Notes on crystals that contain tungsten: volume per atom and density

The table below covers 19 crystals that contain tungsten. Its columns give the volume per atom and density. None of these values was measured. They come from rev-vdW-DF2 calculations in VASP 6.6.1. No calculation is behind the mean atomic mass. You can read it off the formula. A calculated crystal is not always a real one. Calculations of this kind do not show whether all of these can be made, and some exist only on paper.

| crystal | structure | volume per atom (Å³) | mean atomic mass (u) | density (g/cm³) |
|---|---|---|---|---|
| TaWSe3S | P3m1 | 20.652 | 106 | 8.49 |
| TiWTe3Se | P3m1 | 25.055 | 116 | 7.66 |
| TiWMo2S8 | Pmm2 | 18.014 | 57 | 5.22 |
| HfWMo2S8 | P-6m2 | 18.769 | 68 | 5.98 |
| NbWSe4 | Cm | 21.032 | 99 | 7.80 |
| WMoP2Cl2 | P-6m2 | 17.329 | 69 | 6.59 |
| W4TeSe5S2 | P3m1 | 20.460 | 110 | 8.94 |
| ReW3S8 | P-6m2 | 17.878 | 83 | 7.70 |
| TaW2MoSe8 | Pmm2 | 20.853 | 106 | 8.47 |
| TaReW2S8 | P2/m | 17.966 | 83 | 7.64 |
| NbW3S8 | Pm | 18.433 | 75 | 6.76 |
| WTeS | Cm | 22.119 | 114 | 8.60 |
| Cr3WO12 | Pm | 12.002 | 33 | 4.60 |
| WMoBr4O4 | Pm | 25.027 | 66 | 4.40 |
| ReWSe4 | P2_1/m | 21.078 | 114 | 9.01 |
| W4Te5S3 | Pm | 23.941 | 122 | 8.49 |
| NbW3Te3Se5 | P3m1 | 22.682 | 119 | 8.68 |
| W2Te3Se | P-6m2 | 24.161 | 138 | 9.50 |
| WTeSe | R3m | 23.026 | 130 | 9.38 |

Compare the mean atomic mass with the volume per atom. On the whole, a higher mean atomic mass comes with a larger volume per atom. W4TeSe5S2 and WMoBr4O4 break the pattern. W4TeSe5S2 has the higher mean atomic mass, at 110 u against 66 u. Its volume per atom, 20.460 Å³, is smaller than the 25.027 Å³ of WMoBr4O4. The mean volume per atom is 23.063 Å³ for the 7 crystals that contain tellurium. It is 19.086 Å³ for all the others. TiWTe3Se has the largest volume per atom in the table, at 25.055 Å³. Cr3WO12 has the smallest volume per atom, at 12.002 Å³.